Computed mean nearest-neighbour distance and work function across a set of films that contain gold

Using GPAW, the mean nearest-neighbour distance and work function of the 13 films that contain gold collected in this table were computed with PBEsol.

| crystal | crystal structure | film | mean nearest-neighbour distance (Å) | work function (eV) |
|---|---|---|---|---|
| Ba3Au8Sn7(11-20) | – | 8 Å, Au at the surface | 2.929 | 3.760 |
| YAuPb(110) | half-Heusler | 11.9 Å | 2.883 | 3.972 |
| InAu2Bi(11-20) | P-6m2 | 8.8 Å | 2.816 | 4.314 |
| In2Au(110) | antifluorite | 9.2 Å | 2.822 | 4.357 |
| InAu(110) | P4/mmm | 13.0 Å | 2.922 | 4.401 |
| AuSn(110) | P4/mmm | 9.7 Å | 2.947 | 4.404 |
| AgAu2Sn(10-10) | – | 8 Å, Ag at the surface | 2.707 | 4.555 |
| CuAuSn2(11-20) | P-3m1 | 8.5 Å | 2.652 | 4.559 |
| AlGaAu(11-20) | R-3m | 6.4 Å | 2.605 | 4.584 |
| Li2Au5(100) | C2/m | 14.0 Å | 2.722 | 4.597 |
| GaCoAgAu(110) | P4mm | 4.1 Å | 2.485 | 4.695 |
| CuAu2Sn(10-10) | – | 8 Å, Cu at the surface | 2.601 | 4.965 |
| Cu3Au(111) | Cu3Au type | 6.5 Å | 2.583 | 4.969 |

There is a general tendency for the mean nearest-neighbour distance to be smaller where the work function is larger. Compared with YAuPb(110), AuSn(110) has a larger work function (4.404 eV vs. 3.972 eV) and still a larger mean nearest-neighbour distance (2.947 Å vs. 2.883 Å), contrary to the trend. Another exception concerns InAu(110) and InAu2Bi(11-20): InAu(110) has the larger work function of the two (4.401 eV versus 4.314 eV), yet its mean nearest-neighbour distance (2.922 Å) is larger than that of InAu2Bi(11-20) (2.816 Å). The smallest mean nearest-neighbour distance is found for GaCoAgAu(110) (2.485 Å), the largest mean nearest-neighbour distance for AuSn(110) (2.947 Å).